## A table of films that contain cadmium with their ionisation energy, band gap and electron affinity

Here we collect 15 films that contain cadmium together with their ionisation energy, band gap and electron affinity. Every value was calculated with PBEsol, using GPAW. The crystal structures used here had been relaxed beforehand with PBE.

```
crystal               crystal structure                    film  ionisation energy (eV)  band gap (eV)  electron affinity (eV)
ZnCdTe2(11-20)                      R3m                   6.8 Å                     5.3            1.6                    3.72
Cd2TeS(11-20)                       R3m                   4.4 Å                     5.7            2.0                    3.73
MgCd3Te2Se2(11-20)                 P3m1                   6.8 Å                     5.6            1.8                    3.84
LiCdAs(110)                half-Heusler                  11.2 Å                     4.3            0.4                    3.90
ZnCdSeS(11-20)                     P3m1                   6.1 Å                     6.0            1.9                    4.03
CdSnSb2(11-20)                      R3m                   4.7 Å                     4.9            0.7                    4.12
MgCdSe2(11-20)                     P3m1                   8.6 Å                     6.1            2.0                    4.12
HgCdTe2(11-20)                        –  7 Å, Te at the surface                     5.2            1.0                    4.15
CdTe(10-10)                    wurtzite                  12.1 Å                     5.4            1.2                    4.17
Cd2AsBr(11-20)                     P3m1                   9.0 Å                     5.2            0.8                    4.36
Cd3SeS2(11-20)                     P3m1                   8.5 Å                     6.0            1.5                    4.44
Zn2Cd2Hg2Te3Se3(010)                  –  9 Å, Se at the surface                     5.4            0.8                    4.57
CdSiAs2(110)                      I-42d                   6.3 Å                     5.1            0.4                    4.69
Cd2SeS(11-20)                      R-3m                   7.9 Å                     5.3            0.2                    5.06
CdF2(111)                      fluorite                  19.0 Å                     8.3            2.8                    5.44
```

Of all the crystals in the table, CdF2(111) has the largest band gap, 2.8 eV, and Cd2SeS(11-20) the smallest, 0.2 eV. As a rule of thumb, a larger band gap goes with a higher ionisation energy in this table, with some exceptions. One exception: CdSnSb2(11-20) has a larger band gap than Cd2SeS(11-20) (0.7 eV against 0.2 eV), while its ionisation energy is lower (4.9 eV against 5.3 eV). Likewise, ZnCdTe2(11-20) has a larger band gap than CdTe(10-10) (1.6 eV and 1.2 eV), while its ionisation energy is lower: 5.3 eV for ZnCdTe2(11-20) and 5.4 eV for CdTe(10-10). The mean band gap is 0.5 eV for the 3 crystals that contain arsenic and 1.5 eV for all the others.